# Values of energy above the bulk, mean nearest-neighbour distance and density of states near the Fermi level in a set of sheets that contain sulfur

All entries in the table come from vdW-DF-cx calculations in SIESTA 5.4.2 and give the energy above the bulk, mean nearest-neighbour distance and density of states near the Fermi level of 7 sheets that contain sulfur.

\begin{tabular}{lrrrr}
\hline
crystal & form & energy above the bulk (J/m²) & mean nearest-neighbour distance (Å) & DOS within 0.2 eV of the Fermi level (states/eV per atom) \\
\hline
Al2CuS4 & single layer & 0.848 & 2.2765 & 0.385 \\
VWMoS6 & single layer & 0.531 & 2.3836 & 0.447 \\
Nb2PdS6 & 2 layers & 0.444 & 2.4131 & 0.164 \\
VSnS4 & single layer & 0.451 & 2.4158 & 0.431 \\
TiSnS4 & single layer & 0.422 & 2.4793 & 0.180 \\
TaWTe2S2 & 2 layers & 0.552 & 2.5467 & 0.702 \\
SnTeS & 4 layers & 0.425 & 2.7716 & 0.348 \\
\hline
\end{tabular}

- Of all entries, TaWTe2S2 has the highest density of states near the Fermi level, at 0.702 states/eV per atom, and Nb2PdS6 the lowest density of states near the Fermi level, at 0.164 states/eV per atom.
- Across the table, a higher energy above the bulk and a higher density of states near the Fermi level generally occur together.
- Compared with VWMoS6, Al2CuS4 has a higher energy above the bulk (0.848 J/m² versus 0.531 J/m²) and yet a lower density of states near the Fermi level (0.385 states/eV per atom versus 0.447 states/eV per atom).
- Nb2PdS6 and VSnS4 have nearly the same energy above the bulk, 0.444 J/m² and 0.451 J/m², but their density of states near the Fermi level differs clearly, 0.164 states/eV per atom against 0.431 states/eV per atom.